Calculated volume per atom and minimum direct gap of 13 crystals of space group C2/m. Method rVV10, program unnamed.

| crystal | volume per atom (Å³) | minimum direct gap (eV) |
|---|---|---|
| ThTe2I2 | 40.32 | 0.6 |
| SnBiSbTe4 | 34.79 | 0.2 |
| BiCl | 31.80 | 0.2 |
| BiSe2 | 29.07 | 0.6 |
| Al2Se5 | 25.70 | 1.4 |
| WMoTe3S | 24.52 | 1.0 |
| SbS2 | 24.32 | 0.7 |
| W2TeSe3 | 22.80 | 1.1 |
| GaS | 22.40 | 1.3 |
| AsS2 | 22.28 | 1.2 |
| NiPS3 | 18.91 | 0.9 |
| B2PN | 12.73 | 1.2 |
| C11F7 | 12.16 | 2.2 |

Minimum direct gap tends to fall as volume per atom rises in this table. Al2Se5 and NiPS3 go against this. Al2Se5 has the larger volume per atom (25.70 Å³ against 18.91 Å³) but a larger minimum direct gap (1.4 eV against 0.9 eV). The 3 crystals that contain bismuth have a mean minimum direct gap of 0.3 eV, the others 1.2 eV.